**Table of formation energy, band gap, effective electron mass and density for crystals of space group Pm**

Entries: 10 crystals of space group Pm. For each, formation energy, band gap, effective electron mass and density as calculated with r2SCAN (VASP).

| crystal | formation energy (eV/atom) | band gap (eV) | electron mass (mₑ) | density (g/cm³) |
|---|---|---|---|---|
| ZnCd4HgTe6 | -0.493 | 0.8 | 0.073 | 6.01 |
| Al2In2SbAs3 | -0.416 | 0.8 | 0.073 | 4.82 |
| ZnCd2Te3 | -0.553 | 1.2 | 0.096 | 5.67 |
| Al3Ga2In3N8 | -0.774 | 1.6 | 0.193 | 5.63 |
| MgZn6CdO8 | -1.743 | 1.2 | 0.204 | 5.50 |
| Mg3ZnSeS3 | -1.446 | 3.2 | 0.234 | 2.87 |
| Al3Ga2InP6 | -0.594 | 1.8 | 0.349 | 3.40 |
| YScAlN3 | -1.697 | 1.0 | 0.354 | 4.83 |
| MgSiGeSnN4 | -0.513 | 1.3 | 0.589 | 4.90 |
| Cs4ZnHgCl8 | -1.804 | 3.5 | 0.918 | 3.65 |

3 crystals contain cadmium. Their mean effective electron mass is 0.124 mₑ, against 0.387 mₑ for the rest. In most rows a larger band gap goes with a larger effective electron mass. Al3Ga2In3N8 vs YScAlN3: the band gap of Al3Ga2In3N8 is larger (1.6 eV vs 1.0 eV), its effective electron mass smaller (0.193 mₑ vs 0.354 mₑ). Contrary to the trend.